### Results for crystals that contain selenium: band gap, effective electron mass and effective hole mass

Below are calculated values of the band gap, effective electron mass and effective hole mass for 7 crystals that contain selenium. The method is r2SCAN+rVV10, and the program is VASP 6.6.1. These calculations start from structures relaxed with r2SCAN.

| crystal | band gap (eV) | electron mass (mₑ) | hole mass (mₑ) |
|---|---|---|---|
| LiInSeS (I2_12_12_1) | 2.38 | 0.3 | 0.54 |
| Yb4SeS3 (Pm-3m) | 2.36 | 0.3 | 0.40 |
| MgZnSeS (P3m1) | 2.33 | 0.2 | 0.46 |
| Ca3SeS2 (P-6m2) | 2.28 | 0.6 | 0.73 |
| MgZn7Se2S6 (P3m1) | 2.12 | 0.2 | 0.45 |
| ZnCdSe2 (P-4m2) | 1.24 | 0.1 | 0.25 |
| Cd4Te3Se (Pmm2) | 0.93 | 0.1 | 0.21 |

The effective hole mass is largest for Ca3SeS2, with 0.73 mₑ. It is smallest for Cd4Te3Se, with 0.21 mₑ. The effective electron mass and the effective hole mass tend to rise together. Where the effective electron mass is larger, the effective hole mass is mostly larger too. Yb4SeS3 and MgZnSeS go against this tendency. The effective electron mass of Yb4SeS3 is larger, 0.3 mₑ against 0.2 mₑ. Yet its effective hole mass is smaller, 0.40 mₑ against 0.46 mₑ.